The table lists density and elastic constant C12 for 9 crystals that contain oxygen, calculated with MACE-MPA-0 in MACE 0.3.16. Mean atomic masses are taken from the formulas, not from the calculations.

```
crystal    structure  mean atomic mass (u)  density (g/cm³)  C12 (GPa)
Pb3SO2         P-3m1                114.28              9.1      94.03
Mg4Bi2O       I4/mmm                 75.88              6.2      21.50
SrHf2PbO6     P4/mmm                 74.78              8.7      92.87
Ba2GeSnO6     P4/mmm                 56.20              6.8      86.37
HfV2O6         P-3m1                 41.82              7.0     171.43
KLaV2O6       P4/mmm                 37.59              5.2     133.92
LuScAl2O6         R3                 36.99              5.8     151.62
YAl2BO6          R32                 24.97              4.3     232.45
ScTiSO6         P312                 24.54              4.0     110.49
```

- Of the crystals listed, YAl2BO6 has the highest elastic constant C12 (232.45 GPa) and Mg4Bi2O the lowest elastic constant C12 (21.50 GPa).
- In most cases, the mean atomic mass decreases as the elastic constant C12 increases.
- One exception is HfV2O6 compared with ScTiSO6: its elastic constant C12 is higher (171.43 GPa against 110.49 GPa), but its mean atomic mass is higher (41.82 u against 24.54 u).

Not all of these crystals are necessarily possible to make. Calculations like these do not decide this, and some exist only on paper.